Below are elastic constant C13, longitudinal speed of sound and Debye temperature of 9 crystals that contain cobalt. All values were calculated in UPET 0.3.1 with PET-OMat-S.

| crystal | structure | C13 (GPa) | longitudinal speed of sound (km/s) | elastic Debye temperature (K) |
|---|---|---|---|---|
| Fe2CoPd2 | I4mm | 157.2 | 4.81 | 321 |
| TiTaAl2Co4 | P4/mmm | 152.0 | 5.61 | 406 |
| CoPtGe | half-Heusler | 124.4 | 4.37 | 264 |
| Fe6CoPt | R-3m | 95.5 | 5.24 | 407 |
| MnFe2Co | P4mm | 89.3 | 5.53 | 485 |
| Co3Rh | R-3m | 87.8 | 5.78 | 474 |
| Al6CoCu2 | P-3m1 | 69.3 | 6.09 | 416 |
| FeCo8Ni3 | P-31m | 68.0 | 5.60 | 480 |
| FeCo2Ni | P-6m2 | 61.7 | 5.35 | 449 |

Of all entries, Fe2CoPd2 has the highest elastic constant C13 and FeCo2Ni the lowest elastic constant C13, at 157.2 GPa and 61.7 GPa. A higher elastic constant C13 tends to go with a lower Debye temperature, with some exceptions. Compared with FeCo2Ni, MnFe2Co has the higher elastic constant C13 (89.3 GPa against 61.7 GPa), yet its Debye temperature of 485 K is higher than the 449 K of FeCo2Ni.